For 9 crystals that contain caesium, the table shows the band gaps. These were obtained from HSE06@PBE calculations in GPAW. The structures used here come from an earlier relaxation with PBE. The mean atomic mass depends only on the formula, not on the calculations.

<table>
<tr><th>crystal</th><th>structure</th><th>mean atomic mass (u)</th><th>band gap (eV)</th></tr>
<tr><td>Cs4LiAgBi2</td><td>C2/m</td><td>133</td><td>1.1</td></tr>
<tr><td>Cs2Te</td><td>P6_3/mmc</td><td>131</td><td>2.4</td></tr>
<tr><td>Cs3SbAsI9</td><td>P3m1</td><td>124</td><td>2.1</td></tr>
<tr><td>Cs2HgPdI3Cl3</td><td>Fmm2</td><td>106</td><td>2.3</td></tr>
<tr><td>CsGeI2Cl</td><td>Pmmm</td><td>99</td><td>2.6</td></tr>
<tr><td>Cs2BrF</td><td>R-3m</td><td>91</td><td>5.5</td></tr>
<tr><td>CsLaS2</td><td>R-3m</td><td>84</td><td>3.4</td></tr>
<tr><td>CsCaBr3</td><td>P6_3/mmc</td><td>83</td><td>5.4</td></tr>
<tr><td>CsGeCl3</td><td>R3m</td><td>62</td><td>2.8</td></tr>
</table>

The band gap ranges from 1.1 eV for Cs4LiAgBi2 to 5.5 eV for Cs2BrF. The table shows an inverse link. A larger band gap mostly comes with a lower mean atomic mass. The tendency fails for Cs2BrF and CsGeCl3. Of the two, Cs2BrF has the larger band gap, with 5.5 eV against 2.8 eV. But the mean atomic mass of Cs2BrF is higher: 91 u against 62 u.